**Table of density of states near the Fermi level, formation energy and lattice parameter a for crystals of space group Pmc2_1 that contain germanium**

I ran PBEsol calculations in GPAW 26.7.0 for 11 crystals of space group Pmc2_1 that contain germanium, and the table gives the density of states near the Fermi level, formation energy and lattice parameter a that came out of them.

```
crystal   DOS within 0.2 eV of the Fermi level (states/eV per atom)  formation energy (eV/atom)  a (Å)
Ta2SiGe                                                        0.72                       −0.27   4.10
ScWSiGe                                                        0.64                       −0.30   4.07
NiIrGe2                                                        0.31                       −0.37   3.52
ZrNiGe2                                                        0.56                       −0.42   3.04
TiPtGe2                                                        0.58                       −0.50   3.35
ScVSiGe                                                        0.40                       −0.52   3.69
CoPtSiGe                                                       0.23                       −0.55   3.43
ZrPtGe2                                                        0.49                       −0.56   3.17
PdPtSiGe                                                       0.26                       −0.59   3.60
ScTaSiGe                                                       0.24                       −0.61   3.78
ScNbSiGe                                                       0.26                       −0.70   3.77
```

On the whole, the formation energy is higher where the density of states near the Fermi level is higher, though not in every case. Compare ScNbSiGe with CoPtSiGe. Although ScNbSiGe has the higher density of states near the Fermi level, 0.26 states/eV per atom against 0.23 states/eV per atom, its formation energy of −0.70 eV/atom is lower than that of CoPtSiGe, −0.55 eV/atom. The series ScVSiGe −0.52 eV/atom, ScNbSiGe −0.70 eV/atom, ScTaSiGe −0.61 eV/atom differs in a single element, taken from successive rows of one group, yet the formation energy does not move steadily one way.